Using PBE in CP2K, we calculated the maximum atomic spin moment and gap between filled and empty levels of 15 point defects in crystals that contain oxygen, and the results are collected in the table below. The structures used here come from an earlier relaxation with r2SCAN, a different method from the one used for the values.

```
crystal          crystal structure                                      defect  max. spin moment of an atom (μB)  gap between filled and empty levels (eV)
Sc2AlGaO6                       Cm                   N-doped, cell of 40 atoms                             0.708                                     0.697
Ca3CdO4                       Cmmm                   P-doped, cell of 32 atoms                             0.731                                     0.000
HfSn3O8                       Pmmm                  Ga-doped, cell of 24 atoms                             0.137                                     0.000
MgCr2O4                   I4_1/amd                 O vacancy, cell of 27 atoms                             3.179                                     1.202
Y2O3                          R-3c           Li interstitial, cell of 31 atoms                             0.474                                     0.507
WMoO6                         P4mm   O vacancy (next to 1 W), cell of 31 atoms                             0.000                                     0.000
HfO2                      I4_1/amd                Hf vacancy, cell of 29 atoms                             0.738                                     0.487
LuYTa2O8                        C2                                     12.5% N                             0.784                                     0.638
HfSiN2O                       P2_1                  Bi-doped, cell of 30 atoms                             0.349                                     0.335
Cs4AgAu3O4                    Fmm2                  Pb-doped, cell of 36 atoms                             0.683                                     0.279
InBO3                         R-3c                In vacancy, cell of 39 atoms                             0.328                                     0.000
Li4Nb3Mn3Te2O16                 Cm  Li vacancy (site 2 of 4), cell of 27 atoms                             4.929                                     0.233
TiO2                          Pbcn           Li interstitial, cell of 25 atoms                             0.166                                     0.000
ZrHf3O8                      P-42m  Hf vacancy (site 2 of 2), cell of 23 atoms                             0.801                                     0.501
ZrO2                      P4_2/nmc                   Y-doped, cell of 24 atoms                             0.078                                     0.000
```

A larger maximum atomic spin moment tends to go with a larger gap between filled and empty levels in this table. The trend is not without exceptions. The maximum atomic spin moment of the Li vacancy in Li4Nb3Mn3Te2O16 is larger than that of N-doped Sc2AlGaO6, 4.929 μB compared with 0.708 μB, but the gap between filled and empty levels of the Li vacancy in Li4Nb3Mn3Te2O16 is smaller: 0.233 eV against 0.697 eV. Another pair that goes against the trend is P-doped Ca3CdO4 and Bi-doped HfSiN2O. Although P-doped Ca3CdO4 has a larger maximum atomic spin moment (0.731 μB, against 0.349 μB for Bi-doped HfSiN2O), its gap between filled and empty levels is smaller: 0.000 eV as opposed to 0.335 eV. P-doped Ca3CdO4 and the Hf vacancy in HfO2 have almost the same maximum atomic spin moment, 0.731 μB and 0.738 μB, yet their gap between filled and empty levels differs clearly: 0.000 eV against 0.487 eV.